The following entries cover 7 crystals of space group F-43m that contain oxygen. Their lattice parameter a and Debye temperature are calculated values, obtained with MACE-MPA-0+D3(BJ) in MACE. Such calculations leave open whether each of these crystals can be made, and some of them exist only on paper.

\begin{tabular}{lrr}
\hline
crystal & a (Å) & elastic Debye temperature (K) \\
\hline
ZrSiO4 & 8.32 & 308 \\
BaSrZrPdO6 & 8.18 & 469 \\
SiGeO4 & 7.71 & 525 \\
ZnIn4CdO8 & 9.13 & 378 \\
ZnAl4CdO8 & 8.26 & 614 \\
ZnWO4 & 8.65 & 174 \\
ZnGa4CdO8 & 8.54 & 466 \\
\hline
\end{tabular}

Crystals with a larger lattice parameter a tend to have a lower Debye temperature, although the relation is not strict. The tendency does not hold for ZnIn4CdO8 and ZrSiO4. With a lattice parameter a of 9.13 Å, ZnIn4CdO8 exceeds ZrSiO4 (8.32 Å), while its Debye temperature of 378 K is higher than the 308 K of ZrSiO4. Of the crystals listed, ZnIn4CdO8 has the largest lattice parameter a, at 9.13 Å, and SiGeO4 the smallest, at 7.71 Å.